Using LAMMPS 22 Jul 2025 with Stillinger-Weber, the minimum optical phonon frequency, elastic constant C12 and transverse speed of sound were computed for 11 crystals of space group R3m. The table below summarises the results.

```
crystal       min. optical phonon at Γ (cm⁻¹)  C12 (GPa)  transverse speed of sound (km/s)
Zn3Cd5SeS7                               32.0         44                              2.87
Zn2TeSe                                  76.2         62                              2.45
Zn4CdSe4S                                43.7         46                              2.43
Zn4HgS5                                  38.0         61                              2.19
ZnCd4Te3S2                               34.1         32                              2.11
Cd3Hg2Se3S2                              35.4         38                              2.10
Zn2Cd3Te3S2                              35.9         41                              2.09
Cd2TeSe                                  62.6         31                              2.04
Zn3Cd2Te5                                28.6         38                              1.89
Cd2Hg3Te2Se3                             26.5         34                              1.64
Hg2TeSe                                  41.2         36                              1.40
```

The table showed a tendency for the transverse speed of sound to be higher in crystals where the elastic constant C12 was higher. Compared with ZnCd4Te3S2, Zn3Cd2Te5 had a higher elastic constant C12, 38 GPa against 32 GPa, and yet a lower transverse speed of sound, 1.89 km/s against 2.11 km/s, contrary to the tendency. Along the series Zn2TeSe 2.45 km/s, Cd2TeSe 2.04 km/s, Hg2TeSe 1.40 km/s, where one element was exchanged for its heavier neighbour in the group, the transverse speed of sound fell throughout.

Whether every one of these crystals could be synthesised was not addressed by the calculations. Some were known only as hypothetical structures.